Crystals that contain hafnium: minimum optical phonon frequency, maximum zone-centre phonon frequency without LO shift and volume per atom

For 11 crystals that contain hafnium, the minimum optical phonon frequency, maximum zone-centre phonon frequency without LO shift and volume per atom were calculated with r2SCAN+rVV10 in VASP. The results are listed in the table below.

| crystal | min. optical phonon at Γ (cm⁻¹) | max. phonon at Γ, no LO shift (cm⁻¹) | volume per atom (Å³) |
|---|---|---|---|
| HfPtSe2S2 (P2/m) | -74 | 328.2 | 22.39 |
| HfPtS4 (P2/m) | -67 | 352.0 | 20.60 |
| Hf3Se5S (P3m1) | 18 | 306.7 | 24.70 |
| HfSeS (P-3m1) | 22 | 322.3 | 23.70 |
| HfSeS (P2_1/m) | 59 | 314.2 | 23.90 |
| HfIN (R-3m) | 64 | 622.9 | 20.56 |
| HfSiTe (P4/nmm) | 65 | 330.5 | 22.12 |
| HfPtSe2S2 (Pm) | 69 | 331.7 | 21.96 |
| HfSiSe (P4/nmm) | 96 | 341.9 | 17.96 |
| HfSeS (P3m1) | 116 | 307.8 | 23.73 |
| HfSiC2 (P-4m2) | 226 | 775.2 | 12.99 |

With some exceptions, the crystals with larger volumes per atom are those with lower maximum zone-centre phonon frequencies without LO shift. Compare HfPtS4 (volume per atom 20.60 Å³, maximum zone-centre phonon frequency without LO shift 352.0 cm⁻¹) with HfSiSe (volume per atom 17.96 Å³, maximum zone-centre phonon frequency without LO shift 341.9 cm⁻¹). The volume per atom is larger for HfPtS4, but the maximum zone-centre phonon frequency without LO shift is higher, contrary to the tendency. Of the crystals in the table, 3 contain silicon. Their mean volume per atom is 17.69 Å³, against 22.69 Å³ for the remaining crystals.

Where a phonon frequency in the table is negative, it is to be read as imaginary, and the structure is then not stable in this form.